Table of substitution energy and maximum gap near the Fermi level for point defects in crystals that contain sulfur

The table lists 14 point defects in crystals that contain sulfur. For each, it gives the substitution energy and maximum gap near the Fermi level. The values were calculated with r2SCAN in VASP.

| crystal | crystal structure | defect | substitution energy (eV) | max. gap near the Fermi level (eV) |
|---|---|---|---|---|
| Cd6Se5S | R3 | Au-doped, cell of 24 atoms | 2.451 | 0.6 |
| CuCSN | R3m | Se-doped, cell of 32 atoms | 0.572 | 2.4 |
| SnS2 | Fd-3m | C-doped, cell of 24 atoms | 5.281 | 0.6 |
| SnPb5Te4S2 | Pm | Na-doped, cell of 24 atoms | -0.673 | 0.7 |
| Cd5Te4S | R3m | Se-doped, cell of 30 atoms | -0.377 | 0.7 |
| AlCu2BS4 | I-4 | Sn-doped, cell of 32 atoms | 3.475 | 0.9 |
| Ga2Ag2TeS3 | C2 | Sn-doped, cell of 32 atoms | 1.707 | 0.6 |
| Y2CdS4 | spinel | In-doped, cell of 28 atoms | 0.678 | 1.3 |
| In2S3 | R-3c | Ir-doped, cell of 30 atoms | 1.075 | 0.8 |
| Cd5Te2SeS2 | R3m | Br-doped, cell of 30 atoms | 0.115 | 0.2 |
| ZnS | zinc blende | Pd-doped, cell of 32 atoms | 2.925 | 1.7 |
| Sc2S3 | Fddd | Te-doped, cell of 40 atoms | 1.615 | 1.1 |
| HfS2 | – | Se-doped, sheet, cell of 36 atoms | 0.406 | 1.6 |
| AlAgHg2S4 | I-42m | Zn-doped, cell of 40 atoms | -0.273 | 0.8 |

The substitution energy ranged from -0.673 eV for Na-doped SnPb5Te4S2 to 5.281 eV for C-doped SnS2. No clear pattern connected substitution energy with maximum gap near the Fermi level among these crystals. The 4 crystals that contain tellurium had a mean substitution energy of 0.193 eV. The others averaged 1.821 eV. Neutral defects were used. Each energy counted atoms as exchanged with the pure elements.